PBE calculations performed in Quantum ESPRESSO 7.5 provide the work function, density of states near the Fermi level and mean nearest-neighbour distance of the 11 films that contain titanium collected here.

| crystal | crystal structure | film | work function (eV) | DOS within 0.2 eV of the Fermi level (states/eV per atom) | mean nearest-neighbour distance (Å) |
|---|---|---|---|---|---|
| Ti2CN(10-10) | P-3m1 | 7.8 Å | 2.966 | 0.67 | 2.0842 |
| TiMo(001) | – | 10 Å, Ti at the surface | 3.434 | 1.34 | 2.5670 |
| TiSi2(001) | – | 9 Å, Ti at the surface | 3.659 | 0.81 | 2.5081 |
| Ti2BrN(11-20) | P-6m2 | 9.3 Å | 3.762 | 0.81 | 2.2049 |
| HfTiC2(001) | – | 9 Å, Hf at the surface | 3.889 | 0.19 | 2.1513 |
| TiMo4(110) | I4/m | 15.0 Å | 3.904 | 0.79 | 2.6482 |
| Ti2PN(11-20) | R-3m | 6.4 Å | 4.021 | 0.60 | 2.1499 |
| TiAl(10-10) | P-3m1 | 10.2 Å | 4.034 | 1.01 | 2.7544 |
| Ti3Nb(100) | I4/mmm | 4.0 Å | 4.111 | 1.46 | 2.6808 |
| TiVWN3(010) | Amm2 | 5.7 Å | 4.128 | 0.58 | 2.0231 |
| TiFeSb4(100) | I422 | 10.0 Å | 4.637 | 0.70 | 2.7181 |

Ti3Nb(100) and HfTiC2(001) mark the two ends of the density of states near the Fermi level range, at 1.46 states/eV per atom and 0.19 states/eV per atom respectively. A larger mean nearest-neighbour distance is, for most entries, accompanied by a higher density of states near the Fermi level. One exception concerns TiFeSb4(100) and TiMo(001). The mean nearest-neighbour distance is larger for TiFeSb4(100) (2.7181 Å) than for TiMo(001) (2.5670 Å), whereas the density of states near the Fermi level is lower for TiFeSb4(100) (0.70 states/eV per atom) than for TiMo(001) (1.34 states/eV per atom). HfTiC2(001) and Ti2CN(10-10) form another such case. With 2.1513 Å, HfTiC2(001) has a larger mean nearest-neighbour distance than Ti2CN(10-10) with 2.0842 Å, but its density of states near the Fermi level is lower, at 0.19 states/eV per atom against 0.67 states/eV per atom.